# A data brief on crystals that contain titanium: density, minimum direct gap, formation energy and volume per atom

The table below gives the density, minimum direct gap, formation energy and volume per atom of 9 crystals that contain titanium, calculated with r2SCAN+D3(BJ) in VASP 6.6.1.

```
crystal            density (g/cm³)  minimum direct gap (eV)  formation energy (eV/atom)  volume per atom (Å³)
ZrTiP2Cl2 (Pm)               3.421                      1.8                      -1.247                22.003
TiN2O6F2 (P-3m1)             2.949                      1.7                      -0.863                10.744
TiSn2S6 (C2/m)               4.032                      0.9                      -0.860                21.857
ZrTiS6 (Pm)                  3.506                      0.9                      -1.364                19.620
TiSn2Se5S (P3m1)             5.399                      0.5                      -0.726                24.340
Hf2TiSe6 (P-3m1)             6.744                      0.4                      -1.465                24.039
Hf2TiSe5S (P3m1)             6.511                      0.4                      -1.521                23.570
Hf4TiSe10 (C2/m)             7.016                      0.3                      -1.505                24.482
ZrHf2TiSe6S2 (Cm)            6.023                      0.3                      -1.573                23.756
```

Among these crystals, TiSn2Se5S has the highest formation energy (-0.726 eV/atom) and ZrHf2TiSe6S2 the lowest (-1.573 eV/atom). As a rule, the minimum direct gap is larger where the formation energy is higher, though the trend is not strict. For TiSn2Se5S and ZrTiP2Cl2, the relation is reversed. The formation energy of TiSn2Se5S is higher (-0.726 eV/atom against -1.247 eV/atom), but its minimum direct gap is smaller (0.5 eV against 1.8 eV).

Some of these crystals exist only on paper, and calculations of this kind do not show which of them can be made.